## Crystals of three elements, minimum direct gap and volume per atom

The data set covers 11 crystals of three elements. For each of them the table gives the minimum direct gap and volume per atom, calculated with LDA+U in the unnamed plane-wave code.

\begin{tabular}{lrrr}
\hline
crystal & structure & minimum direct gap (eV) & volume per atom (Å³) \\
\hline
SnSiO4 & Cmmm & 2.413 & 9.7 \\
ZrSiO4 & Cmmm & 1.356 & 10.0 \\
CrWO6 & Pm & 2.445 & 14.1 \\
LiYO2 & P6\_3/mmc & 3.428 & 14.4 \\
YCuO2 & P6\_3/mmc & 3.477 & 14.7 \\
YAuO2 & P6\_3/mmc & 2.505 & 15.7 \\
Zn2SeS & P3m1 & 1.640 & 20.3 \\
Mg2SeS & P3m1 & 2.764 & 23.5 \\
Mg4Se3S & R3m & 2.568 & 24.4 \\
Cd2SeS & P3m1 & 0.599 & 25.4 \\
Cd4Se3S & R3m & 0.442 & 26.3 \\
\hline
\end{tabular}

Of all the crystals here, YCuO2 has the largest minimum direct gap (3.477 eV) and Cd4Se3S the smallest minimum direct gap (0.442 eV). The minimum direct gap and the volume per atom do not follow each other in any clear way here. Averaged over the 3 crystals that contain yttrium, the minimum direct gap is 3.137 eV. For the rest it is 1.778 eV.